This entry collects maximum atomic spin moments of 10 crystals that contain chromium. We calculated everything with PBE, using FLEUR MaX-R8.1. Structures come from an earlier relaxation with PBEsol. Mean atomic mass comes straight from the formula, not from the calculations.

```
crystal,structure,max. spin moment of an atom (μB),mean atomic mass (u)
CrP,zinc blende,2.153,41.48
Hf2CrN3,C2/c,2.159,75.17
TiCrSb2,P-3m1,2.418,85.85
MnCrBiP,P3m1,2.427,86.72
CrN,I4/mmm,2.092,33.00
CrAl2FeGe2,P-4m2,1.741,51.18
Mn2CrSe3,C2/m,3.762,66.46
Cr2AgTe4,spinel,2.888,103.18
MnCrFe8Si2B4,I4/m,1.954,40.82
Ti2Nb3CrN6,P3m1,2.112,42.54
```

In most cases the crystal with the higher mean atomic mass also has the larger maximum atomic spin moment. Not every pair follows it. For TiCrSb2 the mean atomic mass is 85.85 u and for Mn2CrSe3 it is 66.46 u, but the maximum atomic spin moment of TiCrSb2 (2.418 μB) is smaller than that of Mn2CrSe3 (3.762 μB). The maximum atomic spin moment of Mn2CrSe3 is largest in the table at 3.762 μB, while that of CrAl2FeGe2 is smallest at 1.741 μB.